## Computed elastic constant C13 and volume per atom of selected crystals that contain aluminium

We calculated the elastic constant C13 and volume per atom of 11 crystals that contain aluminium with PET-OMat-S, using UPET. The results are collected in the table.

| crystal | C13 (GPa) | volume per atom (Å³) |
|---|---|---|
| AlAgTe2 (P-4m2) | 35 | 31.468 |
| Al2InSb2As (I-4m2) | 38 | 29.713 |
| Hf2AlAsTe2 (P-4m2) | 32 | 22.673 |
| Al2In5Sb2N5 (R3m) | 29 | 18.841 |
| HfAl (P4/mmm) | 74 | 18.796 |
| AlGa2P2N (I-4m2) | 68 | 17.490 |
| Ta3Al5 (P4/mmm) | 99 | 16.471 |
| TiAlW (P-6m2) | 82 | 16.069 |
| Al5RhWMo (P4/mmm) | 95 | 15.108 |
| Al2RhRu (P4/mmm) | 127 | 13.488 |
| AlBO3 (R-3c) | 86 | 8.140 |

There is a tendency for the volume per atom to be smaller when the elastic constant C13 is higher. The tendency does not hold for AlAgTe2 and Al2In5Sb2N5. With 35 GPa against 29 GPa, AlAgTe2 has the higher elastic constant C13, but with 31.468 Å³ against 18.841 Å³, its volume per atom is larger. Likewise, Ta3Al5 does not follow the tendency when set beside AlBO3. Although Ta3Al5 has a higher elastic constant C13 than AlBO3 (99 GPa and 86 GPa), its volume per atom is larger, at 16.471 Å³ against 8.140 Å³ for AlBO3.